The table below lists the Fermi velocity and volume per atom of 15 crystals that contain tin, as calculated with OFR2 in VASP.

```json
[
  {"crystal": "AuSn (R-3m)", "mean Fermi velocity (×10⁵ m/s)": 13.482, "volume per atom (Å³)": 22.385},
  {"crystal": "AuSn (CsCl type)", "mean Fermi velocity (×10⁵ m/s)": 12.444, "volume per atom (Å³)": 21.258},
  {"crystal": "AuSn (NiAs type)", "mean Fermi velocity (×10⁵ m/s)": 11.373, "volume per atom (Å³)": 22.571},
  {"crystal": "InCuSn (half-Heusler)", "mean Fermi velocity (×10⁵ m/s)": 11.258, "volume per atom (Å³)": 20.942},
  {"crystal": "LiInSn (half-Heusler)", "mean Fermi velocity (×10⁵ m/s)": 10.922, "volume per atom (Å³)": 22.222},
  {"crystal": "InNiSn (half-Heusler)", "mean Fermi velocity (×10⁵ m/s)": 9.487, "volume per atom (Å³)": 19.269},
  {"crystal": "MnAu2Sn (Heusler)", "mean Fermi velocity (×10⁵ m/s)": 8.788, "volume per atom (Å³)": 18.113},
  {"crystal": "MnAg2Sn (Heusler)", "mean Fermi velocity (×10⁵ m/s)": 7.893, "volume per atom (Å³)": 17.893},
  {"crystal": "MnPt2Sn (Heusler)", "mean Fermi velocity (×10⁵ m/s)": 7.232, "volume per atom (Å³)": 16.198},
  {"crystal": "MnCo2Sn (Heusler)", "mean Fermi velocity (×10⁵ m/s)": 5.292, "volume per atom (Å³)": 12.890},
  {"crystal": "ScPd2Sn (Heusler)", "mean Fermi velocity (×10⁵ m/s)": 5.124, "volume per atom (Å³)": 17.213},
  {"crystal": "TiPd2Sn (Heusler)", "mean Fermi velocity (×10⁵ m/s)": 3.601, "volume per atom (Å³)": 16.299},
  {"crystal": "Fe3Sn (Cu3Au type)", "mean Fermi velocity (×10⁵ m/s)": 3.464, "volume per atom (Å³)": 13.355},
  {"crystal": "V2Sn (I4/mmm)", "mean Fermi velocity (×10⁵ m/s)": 3.232, "volume per atom (Å³)": 15.461},
  {"crystal": "Ni3Sn (Cu3Au type)", "mean Fermi velocity (×10⁵ m/s)": 1.477, "volume per atom (Å³)": 12.447}
]
```

On the whole, crystals with a higher Fermi velocity also have a larger volume per atom. Consider, as a counterexample, MnPt2Sn and ScPd2Sn. The Fermi velocity is 7.232 ×10⁵ m/s for MnPt2Sn and 5.124 ×10⁵ m/s for ScPd2Sn, whereas the volume per atom is 16.198 Å³ and 17.213 Å³, so the volume per atom of MnPt2Sn is smaller despite its higher Fermi velocity. A second exception is found in MnCo2Sn and TiPd2Sn: MnCo2Sn has the higher Fermi velocity (5.292 ×10⁵ m/s against 3.601 ×10⁵ m/s), yet its volume per atom of 12.890 Å³ is smaller than that of TiPd2Sn, which is 16.299 Å³. The 4 crystals that contain gold have a mean volume per atom of 21.082 Å³, the others one of 16.744 Å³. The volume per atom ranges from 12.447 Å³ for Ni3Sn to 22.571 Å³ for AuSn (NiAs type).